### Elastic constant C44, elastic constant C33, elastic constant C12 and volume per atom calculated for crystals of space group R3m

MACE 0.3.16 calculations at the MACE-MPA-0+D3(BJ) level were carried out for 7 crystals of space group R3m, and the resulting elastic constant C44, elastic constant C33, elastic constant C12 and volume per atom are tabulated below.

| crystal | C44 (GPa) | C33 (GPa) | C12 (GPa) | volume per atom (Å³) |
|---|---|---|---|---|
| Mg5Zn3Se8 | 44.4 | 130.80 | 45.37 | 19.4 |
| ZrGe2SnO6 | 29.1 | 121.29 | 113.97 | 14.3 |
| ScSb3Te5S | 24.3 | 54.91 | 18.70 | 29.2 |
| MnCdSe2 | 8.4 | 59.80 | 40.53 | 26.9 |
| Zn2PbI6 | 7.4 | 25.35 | 21.85 | 33.7 |
| Cd2PbI6 | 6.3 | 20.13 | 13.46 | 37.1 |
| Hg2PbI6 | 3.5 | 20.21 | 27.89 | 37.2 |

Crystals with a larger volume per atom tend to have a lower elastic constant C33. An exception is formed by Mg5Zn3Se8 and ZrGe2SnO6: the volume per atom of Mg5Zn3Se8 (19.4 Å³) is larger than that of ZrGe2SnO6 (14.3 Å³), yet its elastic constant C33 (130.80 GPa) is higher than that of ZrGe2SnO6 (121.29 GPa). For the 3 crystals that contain lead, the volume per atom averages 36.0 Å³, whereas the remaining crystals average 22.4 Å³. Among the crystals listed, Hg2PbI6 has the largest volume per atom, at 37.2 Å³, and ZrGe2SnO6 the smallest, at 14.3 Å³. The series Zn2PbI6 33.7 Å³, Cd2PbI6 37.1 Å³, Hg2PbI6 37.2 Å³ differs only in one element, taken successively further down its group. The volume per atom increases at every step.